This table covers 7 crystals of three elements. It gives their mean nearest-neighbour distance and density of states near the Fermi level, calculated with HSE06. The program was the unnamed code. The mass column needs no calculation. The formula fixes it.

<table>
<tr><th>crystal</th><th>structure</th><th>mean nearest-neighbour distance (Å)</th><th>DOS within 0.2 eV of the Fermi level (states/eV per atom)</th><th>mean atomic mass (u)</th></tr>
<tr><td>ScHfSn</td><td>P4/nmm</td><td>3.0072</td><td>0.406</td><td>114.1</td></tr>
<tr><td>HfAu7Pt</td><td>Imm2</td><td>2.7811</td><td>0.325</td><td>194.7</td></tr>
<tr><td>BaMgIn3</td><td>I-4m2</td><td>3.0777</td><td>0.269</td><td>101.2</td></tr>
<tr><td>Zn2AlCu5</td><td>I4/mmm</td><td>2.5871</td><td>0.220</td><td>59.4</td></tr>
<tr><td>Nb2AlN</td><td>P6_3/mmc</td><td>2.3411</td><td>0.204</td><td>56.7</td></tr>
<tr><td>Hf4C3O</td><td>Cmmm</td><td>2.2804</td><td>0.183</td><td>95.7</td></tr>
<tr><td>Si2Ge3C</td><td>P3m1</td><td>2.1947</td><td>0.059</td><td>47.7</td></tr>
</table>

BaMgIn3 has the largest mean nearest-neighbour distance in the table, 3.0777 Å. Si2Ge3C has the smallest mean nearest-neighbour distance, 2.1947 Å. In most cases a larger mean nearest-neighbour distance goes with a higher density of states near the Fermi level. This is a tendency, not a law. Not every pair fits. For BaMgIn3 the mean nearest-neighbour distance is 3.0777 Å and the density of states near the Fermi level is 0.269 states/eV per atom. For ScHfSn they are 3.0072 Å and 0.406 states/eV per atom. The density of states near the Fermi level of BaMgIn3 is lower, although its mean nearest-neighbour distance is larger.